Below are 13 crystals that contain caesium with their bulk modulus and density, each calculated with PBE using VASP.

```
crystal                     bulk modulus (GPa)  density (g/cm³)
Cs2Rb2PCl (R-3m)                             8              2.9
CsRbZrCl6 (F-43m)                            9              2.9
CsRbCl2 (R-3m)                              13              2.9
CsAlSO (Imma)                               53              3.5
Cs2LaAgCl6 (Fm-3m)                          22              3.5
Cs2PbCl6 (Fm-3m)                             8              3.6
Cs2Cd3SeN2 (P6/mmm)                         21              3.9
CsCuCl3 (cubic perovskite)                  36              4.1
CsP2 (cubic Laves)                          41              4.4
CsZn2 (cubic Laves)                         13              4.6
Cs2CdF4 (I4/mmm)                            32              4.8
CsSe2O6 (Fd-3m)                            109              5.2
Cs2TaNbO6 (Pmm2)                            65              5.7
```

A higher bulk modulus generally goes along with a higher density in this table, although the trend is not strict. Against the trend, the density of CsAlSO is lower than that of CsZn2, 3.5 g/cm³ against 4.6 g/cm³, although its bulk modulus is higher, 53 GPa against 13 GPa.